We report the ionisation energy and surface energy of 14 films that contain oxygen, calculated at the PBEsol level with GPAW with local orbitals.

| crystal | crystal structure | film | ionisation energy (eV) | surface energy (J/m²) |
|---|---|---|---|---|
| ZnO(10-10) | wurtzite | 11.2 Å | 5.9 | 1.17 |
| Sn2PbO3(010) | P2_1/m | 7.9 Å | 4.4 | 0.60 |
| TiSiO4(100) | Cmmm | 12.5 Å | 7.6 | 0.92 |
| NbNO(010) | P2_1/c | 10.0 Å | 3.3 | 3.23 |
| TiO2(100) | I4_1/amd | 5.7 Å | 6.9 | 0.82 |
| AlCuO2(11-20) | P6_3/mmc | 4.3 Å | 4.6 | 1.80 |
| HfO2(100) | Pca2_1 | 5.2 Å | 7.5 | 1.66 |
| ZrGeO4(100) | C2/m | 5.6 Å | 6.5 | 0.74 |
| ScAlO3(11-20) | R3c | 7.6 Å | 6.7 | 1.72 |
| ZrO2(001) | P4_2/mnm | 4.9 Å | 4.7 | 2.30 |
| InCu3O2(0001) | R-3m | 13.0 Å | 4.3 | 0.20 |
| SiO2(001) | rutile | 8.0 Å | 6.6 | 2.88 |
| Nb2O5(010) | Pmmn | 12.9 Å | 5.8 | 0.80 |
| ScInO3(100) | C2/m | 17.2 Å | 6.2 | 1.12 |

The ionisation energy and the surface energy do not appear to be related in any systematic way here. TiSiO4(100) shows the highest ionisation energy of the set (7.6 eV). At the other end lies NbNO(010), with 3.3 eV. Despite an almost identical ionisation energy, at 6.5 eV for ZrGeO4(100) and 6.6 eV for SiO2(001), the two crystals differ markedly in surface energy: 0.74 J/m² against 2.88 J/m².